# Lattice parameter a and density in crystals of the CsCl type

The table lists the lattice parameter a and density of 12 crystals of the CsCl type, calculated with rev-vdW-DF2 in VASP. The mean atomic mass is determined by the formula and requires no calculation.

| crystal | mean atomic mass (u) | a (Å) | density (g/cm³) |
|---|---|---|---|
| FeCo | 57.4 | 2.818 | 8.5 |
| TiGa | 58.8 | 3.150 | 6.2 |
| AlRh | 64.9 | 2.989 | 8.1 |
| TiMo | 71.9 | 3.144 | 7.7 |
| YRh | 95.9 | 3.405 | 8.1 |
| InBr | 97.4 | 3.946 | 5.3 |
| LaZn | 102.1 | 3.730 | 6.5 |
| AlPt | 111.0 | 3.078 | 12.6 |
| NbW | 138.4 | 3.223 | 13.7 |
| TlBr | 142.1 | 3.970 | 7.5 |
| PbSe | 143.1 | 3.753 | 9.0 |
| TlI | 165.6 | 4.201 | 7.4 |

Of the crystals listed, TlI has the largest lattice parameter a (4.201 Å) and FeCo the smallest (2.818 Å). In general, the mean atomic mass is higher where the lattice parameter a is larger.

Although YRh has a larger lattice parameter a than AlPt (3.405 Å and 3.078 Å), its mean atomic mass of 95.9 u is lower than the 111.0 u of AlPt. InBr and TlBr differ little in lattice parameter a, 3.946 Å compared with 3.970 Å, but considerably in mean atomic mass, 97.4 u compared with 142.1 u.